For 15 crystals of space group P-3m1 that contain silicon, the densities of states near the Fermi level were calculated in FLEUR MaX-R8.1 at the LDA level and are listed below. Relaxation of the crystal structures had been carried out with PBE beforehand. No calculation is behind the mean atomic mass. It is fixed by the formula.

```
crystal     mean atomic mass (u)  DOS within 0.2 eV of the Fermi level (states/eV per atom)
CaAl2Si2                   30.04                                                      0.144
SrAl2Si2                   39.55                                                      0.147
CoNi2Si6                   38.31                                                      0.199
Co2NiSi6                   38.34                                                      0.235
NiIr2Si6                   67.96                                                      0.256
AlCo2Si2                   40.20                                                      0.301
NiPt2Si6                   68.60                                                      0.308
YAl2Si2                    39.81                                                      0.330
NiPd2Si6                   48.89                                                      0.337
NiRu2Si6                   47.70                                                      0.415
HfNbIn2Si2                 92.87                                                      0.421
HfTaIn2Si2                107.54                                                      0.505
HfMnIn2Si2                 86.54                                                      0.724
ZrHfIn2Si2                 92.59                                                      0.760
HfTiIn2Si2                 85.36                                                      0.814
```

As a general tendency, a higher density of states near the Fermi level goes with a higher mean atomic mass in this table. One exception: YAl2Si2 has the higher density of states near the Fermi level (0.330 states/eV per atom against 0.256 states/eV per atom for NiIr2Si6), yet its mean atomic mass (39.81 u) is lower than that of NiIr2Si6 (67.96 u). Of all entries, HfTiIn2Si2 has the highest density of states near the Fermi level at 0.814 states/eV per atom, while CaAl2Si2 has the lowest at 0.144 states/eV per atom.